**Minimum direct gaps of crystals that contain oxygen**

For 8 crystals that contain oxygen the calculated minimum direct gaps are given below. The calculations used LDA (VWN) and were run in FLEUR. Before these calculations, all structures were relaxed with r2SCAN. The mean atomic mass is not a calculated result. It follows directly from the formula.

```
crystal,minimum direct gap (eV),mean atomic mass (u)
HfO2 (P2_1/c),3.973,70.16
BaZr2PbO6 (I-42m),3.330,62.30
LiTaO2 (P6_3/mmc),1.890,54.97
HfAl2PbO6 (R32),3.155,53.56
BaHfAl2O6 (R32),3.158,46.58
LaLuAl2O6 (P4/mmm),3.597,46.38
KLaTi2O6 (Fm-3m),1.704,36.97
NaCoO2 (R-3m),0.815,28.48
```

The minimum direct gap is largest for HfO2, with 3.973 eV, and smallest for NaCoO2, with 0.815 eV. Crystals with a higher mean atomic mass tend to have a larger minimum direct gap as well, though not in every case.

For LiTaO2 and LaLuAl2O6 the order is different: LiTaO2 has the higher mean atomic mass (54.97 u versus 46.38 u), while its minimum direct gap (1.890 eV) is smaller than that of LaLuAl2O6 (3.597 eV). For the 3 entries that contain hafnium, the mean minimum direct gap is 3.429 eV. The remaining entries give 2.267 eV.